**Calculated bulk modulus, mean nearest-neighbour distance and density of states near the Fermi level of crystals that contain tin**

For 10 crystals that contain tin, the bulk modulus, mean nearest-neighbour distance and density of states near the Fermi level were calculated with PBEsol using the unnamed plane-wave code. The results are given below.

| crystal | structure | bulk modulus (GPa) | mean nearest-neighbour distance (Å) | DOS within 0.2 eV of the Fermi level (states/eV per atom) |
|---|---|---|---|---|
| AuSn | NiAs type | 90 | 2.8157 | 0.32 |
| AgSnBi | R-3m | 44 | 2.8234 | 0.31 |
| Co2NiSn | P4/mmm | 196 | 2.5896 | 1.32 |
| V5Sn | Cmmm | 182 | 2.5265 | 0.93 |
| CuSnSb | Pmn2_1 | 75 | 2.5698 | 0.40 |
| MgSn2As2 | R-3m | 54 | 2.7694 | 0.26 |
| NiCuPd4Sn2 | Pmmm | 173 | 2.6836 | 0.39 |
| Zr2SnC | P6_3/mmc | 140 | 2.4901 | 0.39 |
| AuSnSb | Pmn2_1 | 79 | 2.7164 | 0.38 |
| InAg6Sn | Fm-3m | 102 | 2.9387 | 0.30 |

- In most cases, a larger mean nearest-neighbour distance goes with a lower density of states near the Fermi level.
- The tendency does not hold for Co2NiSn and Zr2SnC. The mean nearest-neighbour distance of Co2NiSn is larger, 2.5896 Å against 2.4901 Å, but its density of states near the Fermi level, 1.32 states/eV per atom, is higher than that of Zr2SnC, 0.39 states/eV per atom.
- Of the crystals listed, Co2NiSn has the highest density of states near the Fermi level (1.32 states/eV per atom) and MgSn2As2 the lowest density of states near the Fermi level (0.26 states/eV per atom).